**Table of volume per atom and effective hole mass for crystals that contain bismuth**

Calculations with r2SCAN in VASP 6.6.1 provided the volume per atom and effective hole mass of the 10 crystals that contain bismuth in the table. The mean atomic mass in the table is determined by the composition alone and is not an output of the calculations.

| crystal | structure | volume per atom (Å³) | mean atomic mass (u) | hole mass (mₑ) |
|---|---|---|---|---|
| Al2BiSe4 | P4/nnc | 27.944 | 83 | 1.87 |
| Ca2Mg4Bi3As | P3m1 | 28.296 | 88 | 0.19 |
| KHf2BiS6 | P4/mmm | 24.157 | 80 | 0.64 |
| ScAl2BiO6 | P-3m1 | 11.517 | 40 | 1.33 |
| GaBiTeS2 | Imm2 | 33.246 | 94 | 1.36 |
| BiVO4 | I4_1/amd | 14.367 | 54 | 0.77 |
| LuBi2ClO4 | P4/mmm | 16.478 | 87 | 0.90 |
| TaVBi2O8 | I-4m2 | 15.088 | 65 | 0.78 |
| ScAl2BiO6 | R3 | 10.382 | 40 | 1.64 |
| YAl2BiO6 | P-3m1 | 12.266 | 45 | 1.52 |

- With 33.246 Å³, the volume per atom of GaBiTeS2 is the largest in the set. With 10.382 Å³, that of ScAl2BiO6 (R3) is the smallest.
- With some exceptions, the crystals with a larger volume per atom are also those with a higher mean atomic mass.
- An exception is Al2BiSe4: its volume per atom is larger than that of LuBi2ClO4 (27.944 Å³ against 16.478 Å³), yet its mean atomic mass is lower (83 u against 87 u).

Synthesizability is not addressed by calculations of this type, and some of these crystals are hypothetical.